Calculated change in volume per atom and substitution energy of point defects in crystals that contain silicon

The table lists the change in volume per atom and substitution energy of 9 point defects in crystals that contain silicon. All values come from calculations with PBEsol in the unnamed code.

<table>
<tr><th>crystal</th><th>crystal structure</th><th>defect</th><th>change in volume (%)</th><th>substitution energy (eV)</th></tr>
<tr><td>Ni3PdSi4</td><td>Pm</td><td>Fe-doped, cell of 32 atoms</td><td>-0.1</td><td>0.07</td></tr>
<tr><td>BaCuSi2P3</td><td>P2_1/m</td><td>Al-doped, cell of 28 atoms</td><td>0.1</td><td>0.20</td></tr>
<tr><td>ZnSiSb2</td><td>R3m</td><td>Ge-doped, cell of 52 atoms</td><td>0.3</td><td>-0.24</td></tr>
<tr><td>Si3N4</td><td>P6_3/m</td><td>S-doped, cell of 42 atoms</td><td>2.9</td><td>5.54</td></tr>
<tr><td>Mg2Zn2SiGeS8</td><td>C2/m</td><td>Li-doped, cell of 28 atoms</td><td>-0.4</td><td>-0.01</td></tr>
<tr><td>V3Si</td><td>Pm-3n</td><td>Mn-doped, cell of 32 atoms</td><td>-0.9</td><td>-0.46</td></tr>
<tr><td>Si3Ge</td><td>P3m1</td><td>P-doped, cell of 64 atoms</td><td>-0.3</td><td>0.13</td></tr>
<tr><td>WSi2</td><td>P6_222</td><td>Tl-doped, cell of 27 atoms</td><td>3.1</td><td>3.48</td></tr>
<tr><td>SiSn</td><td>Cm</td><td>Sb-doped, cell of 32 atoms</td><td>0.1</td><td>0.37</td></tr>
</table>

Tl-doped WSi2 shows the largest change in volume per atom in the table, at 3.1 %, while Mn-doped V3Si shows the smallest change in volume per atom, at -0.9 %. As a rule, the change in volume per atom is larger where the substitution energy is higher, with some exceptions. Against the trend, the change in volume per atom of P-doped Si3Ge is smaller than that of Ge-doped ZnSiSb2, -0.3 % against 0.3 %, although its substitution energy is higher, 0.13 eV against -0.24 eV. The defect energies apply to neutral defects, with atoms exchanged with the pure elements.